Crystals that contain gallium, calculated bulk modulus and estimated Vickers hardness

The table lists the bulk modulus and estimated Vickers hardness of 10 crystals that contain gallium, calculated with PBE+D3(BJ) in CP2K.

<table>
<tr><th>crystal</th><th>bulk modulus (GPa)</th><th>estimated Vickers hardness (GPa)</th></tr>
<tr><td>GaBSbAs (R3m)</td><td>78.9</td><td>8.46</td></tr>
<tr><td>GaP (zinc blende)</td><td>83.0</td><td>7.94</td></tr>
<tr><td>Ga3AsP2 (Imm2)</td><td>78.5</td><td>7.58</td></tr>
<tr><td>AlGaInP3 (Imm2)</td><td>78.1</td><td>6.37</td></tr>
<tr><td>Al3Ga3Sb3AsP2 (P31m)</td><td>63.9</td><td>5.55</td></tr>
<tr><td>Al3Ga3Sb3As2P (P31m)</td><td>62.2</td><td>5.41</td></tr>
<tr><td>AlGaSbAs (Pm)</td><td>60.1</td><td>5.30</td></tr>
<tr><td>Al2GaSb2As (P3m1)</td><td>56.3</td><td>4.55</td></tr>
<tr><td>GaInSbP (Pmm2)</td><td>56.6</td><td>4.43</td></tr>
<tr><td>AlGaIn2Sb4 (I-42m)</td><td>42.3</td><td>3.41</td></tr>
</table>

The tendency is clear but not strict: a higher bulk modulus usually means a higher estimated Vickers hardness. Compare GaP with GaBSbAs: bulk modulus 83.0 GPa against 78.9 GPa, estimated Vickers hardness 7.94 GPa against 8.46 GPa. The bulk modulus of GaP is higher, yet its estimated Vickers hardness is lower.

Bulk modulus ranges from 42.3 GPa for AlGaIn2Sb4 to 83.0 GPa for GaP. Mean bulk modulus: 60.0 GPa for the 7 crystals that contain antimony, 79.9 GPa for the rest.